Listed below are 10 point defects in crystals that contain oxygen with their defect formation energy, gap between filled and empty levels and maximum atomic spin moment, as calculated with r2SCAN in VASP.

| crystal | crystal structure | defect | defect formation energy (eV) | gap between filled and empty levels (eV) | max. spin moment of an atom (μB) |
|---|---|---|---|---|---|
| Mn2O3 | Ia-3 | Mn vacancy (site 1 of 2), cell of 39 atoms | -1.4 | 0.5 | 3.778 |
| Zn2Ni3O8 | P6_3mc | Zn interstitial, cell of 27 atoms | -2.3 | 0.1 | 0.822 |
| Zn2Co3O8 | P6_3mc | Zn-on-Co antisite, cell of 26 atoms | 1.9 | 0.1 | 0.914 |
| LiO | P6_3/mmc | Li vacancy (site 2 of 2), cell of 31 atoms | 3.8 | 0.0 | 0.141 |
| MgZnO2 | P3m1 | Zn vacancy, cell of 35 atoms | 6.3 | 0.0 | 0.292 |
| Ba2ZnMoO6 | Fm-3m | Zn vacancy, cell of 39 atoms | 6.5 | 0.0 | 0.161 |
| CdO | wurtzite | Cd vacancy, cell of 35 atoms | 3.1 | 0.0 | 0.307 |
| MgCdSiSnO6 | R3 | Mg vacancy, cell of 69 atoms | 8.9 | 0.0 | 0.122 |
| MgZn2O3 | P6_3mc | Zn vacancy (site 1 of 2), cell of 47 atoms | 6.1 | 0.0 | 0.409 |
| GeSnO4 | Cmmm | Ge vacancy, cell of 23 atoms | 12.3 | 0.0 | 0.517 |

Of the crystals listed, the Ge vacancy in GeSnO4 had the highest defect formation energy, 12.3 eV, and the Zn interstitial in Zn2Ni3O8 had the lowest defect formation energy, -2.3 eV. The crystals with the larger gap between filled and empty levels generally had the lower defect formation energy. The tendency did not hold for the Mn vacancy in Mn2O3 and the Zn interstitial in Zn2Ni3O8. With a larger gap between filled and empty levels (0.5 eV against 0.1 eV), the Mn vacancy in Mn2O3 nevertheless had the higher defect formation energy of the two (-1.4 eV against -2.3 eV).

Only neutral defects were considered, and the energies assumed exchange of atoms with the pure elements.